We consider 8 point defects in crystals that contain carbon. Their change in volume per atom, gap between filled and empty levels and distance to the site's neighbours were calculated with Quantum ESPRESSO 7.5 at the PBE level and are listed below.

| crystal | crystal structure | defect | change in volume (%) | gap between filled and empty levels (eV) | mean distance to neighbours (Å) |
|---|---|---|---|---|---|
| K2CaC2O6 | R-3m | Na-doped, cell of 44 atoms | -0.3 | 4.18 | 2.939 |
| MgCO3 | R-3c | 12.5% B | 0.7 | 0.18 | 1.368 |
| SiSnC2 | I-42d | Pb-doped, cell of 32 atoms | 0.8 | 1.34 | 2.271 |
| Si6GeC5 | P31m | Pb-doped, cell of 36 atoms | 3.1 | 1.17 | 2.280 |
| In2TeC | R3m | As-doped, cell of 28 atoms | 4.2 | 0.00 | 2.746 |
| Y2CBrN3 | Cmmm | 16.7% O | 4.4 | 0.00 | 1.216 |
| ZnCO3 | R-3c | Sb-doped, cell of 40 atoms | 5.8 | 0.00 | 2.428 |
| SiPbC2 | P3m1 | 25% N | 6.3 | 0.00 | 1.738 |

As the change in volume per atom increases, the gap between filled and empty levels mostly decreases. Not every pair follows this pattern. For Pb-doped SiSnC2 the change in volume per atom is 0.8 % and for MgCO3 with 12.5% B it is 0.7 %, so Pb-doped SiSnC2 has the larger change in volume per atom, yet the gap between filled and empty levels of Pb-doped SiSnC2, 1.34 eV, is larger than the 0.18 eV of MgCO3 with 12.5% B.